**Density, shear modulus and volume per atom for a set of crystals that contain sulfur**

For 10 crystals that contain sulfur, the density, shear modulus and volume per atom were calculated with PET-OMat-S+D3(BJ) using UPET, and the results are collected in the following table.

```
crystal     structure  density (g/cm³)  shear modulus (GPa)  volume per atom (Å³)
ZnBe3Te2S2        R3m              4.5                42.44                 19.15
WMo3S8       P6_3/mmc              5.7                36.74                 17.54
AlGa2InS6          R3              4.2                29.72                 18.76
Hf3SeS5            R3              6.5                25.71                 22.08
SbSeS            C2/m              5.3                19.14                 24.17
Bi4TeS5          C2/m              6.9                18.83                 26.97
GaIn3S4          P3m1              4.5                15.68                 24.95
Sb4SeS3I4          Pm              5.5                13.11                 29.36
Hg6TeS5            C2              7.6                12.76                 27.33
Bi3SbS4Br4         Pm              6.2                11.87                 26.69
```

The shear modulus spans from 11.87 GPa for Bi3SbS4Br4 up to 42.44 GPa for ZnBe3Te2S2. Where the shear modulus is higher, the volume per atom is mostly smaller. Against this trend, Sb4SeS3I4 has a higher shear modulus than Bi3SbS4Br4 (13.11 GPa and 11.87 GPa), but a volume per atom that is larger, 29.36 Å³ as opposed to 26.69 Å³. Taken on their own, the 3 crystals that contain antimony give a mean shear modulus of 14.71 GPa, against 25.98 GPa for the rest.